# Results for crystals that contain iron: bulk modulus and Poisson's ratio

Below are 10 crystals that contain iron. Their bulk modulus and Poisson's ratio come from PBE calculations run in Quantum ESPRESSO.

\begin{tabular}{lrr}
\hline
crystal & bulk modulus (GPa) & Poisson's ratio \\
\hline
VFeSb (half-Heusler) & 160 & 0.3347 \\
Fe3Pd (Cu3Au type) & 160 & 0.4444 \\
MnFePd6 (Fm-3m) & 163 & 0.3247 \\
NbFeSb (half-Heusler) & 165 & 0.2923 \\
FePd3 (Cu3Au type) & 171 & 0.3236 \\
TaFeSb (half-Heusler) & 175 & 0.2827 \\
FeCo (CsCl type) & 194 & 0.2874 \\
FeRh (CsCl type) & 196 & 0.3222 \\
FeNi3 (Cu3Au type) & 198 & 0.2859 \\
TaNbAl2Fe4 (R-3m) & 210 & 0.2422 \\
\hline
\end{tabular}

- The bulk modulus and the Poisson's ratio tend to run against each other. A higher bulk modulus usually comes with a lower Poisson's ratio.
- FeRh and TaFeSb go the other way. Although the bulk modulus of FeRh is higher (196 GPa versus 175 GPa), its Poisson's ratio of 0.3222 is higher than the 0.2827 found for TaFeSb.
- Taking only the 3 crystals that contain palladium, the mean Poisson's ratio comes to 0.3642, against 0.2925 for the remaining ones.